## Calculated shear modulus, bulk modulus and volume per atom of crystals of space group P-4m2

Included here are 14 crystals of space group P-4m2, each with its shear modulus, bulk modulus and volume per atom. The calculations were carried out in UPET at the PET-OMat-S level.

```json
[
  {"crystal": "Cd2TeSe", "shear modulus (GPa)": 14, "bulk modulus (GPa)": 39.6, "volume per atom (Å³)": 33.051},
  {"crystal": "AlAgTe2", "shear modulus (GPa)": 16, "bulk modulus (GPa)": 42.7, "volume per atom (Å³)": 31.468},
  {"crystal": "Al2GaInSb4", "shear modulus (GPa)": 24, "bulk modulus (GPa)": 43.5, "volume per atom (Å³)": 31.664},
  {"crystal": "WSnS4", "shear modulus (GPa)": 30, "bulk modulus (GPa)": 55.0, "volume per atom (Å³)": 21.329},
  {"crystal": "La2FeRuSi2", "shear modulus (GPa)": 34, "bulk modulus (GPa)": 59.7, "volume per atom (Å³)": 21.142},
  {"crystal": "Li2MnCoP2", "shear modulus (GPa)": 46, "bulk modulus (GPa)": 72.0, "volume per atom (Å³)": 13.430},
  {"crystal": "Y3V3Tl2C2", "shear modulus (GPa)": 54, "bulk modulus (GPa)": 84.1, "volume per atom (Å³)": 18.923},
  {"crystal": "NiCuAg4Sn2", "shear modulus (GPa)": 17, "bulk modulus (GPa)": 85.8, "volume per atom (Å³)": 17.443},
  {"crystal": "SrPdPt", "shear modulus (GPa)": 39, "bulk modulus (GPa)": 94.9, "volume per atom (Å³)": 20.574},
  {"crystal": "B2SbAs", "shear modulus (GPa)": 93, "bulk modulus (GPa)": 107.3, "volume per atom (Å³)": 16.157},
  {"crystal": "Mn3Fe3Pt2", "shear modulus (GPa)": 74, "bulk modulus (GPa)": 111.0, "volume per atom (Å³)": 12.944},
  {"crystal": "Ga2FeMoGe2", "shear modulus (GPa)": 36, "bulk modulus (GPa)": 111.7, "volume per atom (Å³)": 16.085},
  {"crystal": "Mn3Co3Si2", "shear modulus (GPa)": 80, "bulk modulus (GPa)": 126.8, "volume per atom (Å³)": 11.331},
  {"crystal": "Hf2TiVMo8", "shear modulus (GPa)": 57, "bulk modulus (GPa)": 198.8, "volume per atom (Å³)": 17.341}
]
```

Crystals with a larger volume per atom generally have a lower shear modulus, although the pattern is not without exceptions. One counter-example is La2FeRuSi2, whose volume per atom of 21.142 Å³ is larger than the 17.443 Å³ of NiCuAg4Sn2. Even so, its shear modulus is higher, at 34 GPa compared with 17 GPa. Y3V3Tl2C2 and Ga2FeMoGe2 also run against the trend. At 18.923 Å³, the volume per atom of Y3V3Tl2C2 is larger than that of Ga2FeMoGe2, which is 16.085 Å³. Even so, Y3V3Tl2C2 has the higher shear modulus: 54 GPa, compared with 36 GPa for Ga2FeMoGe2.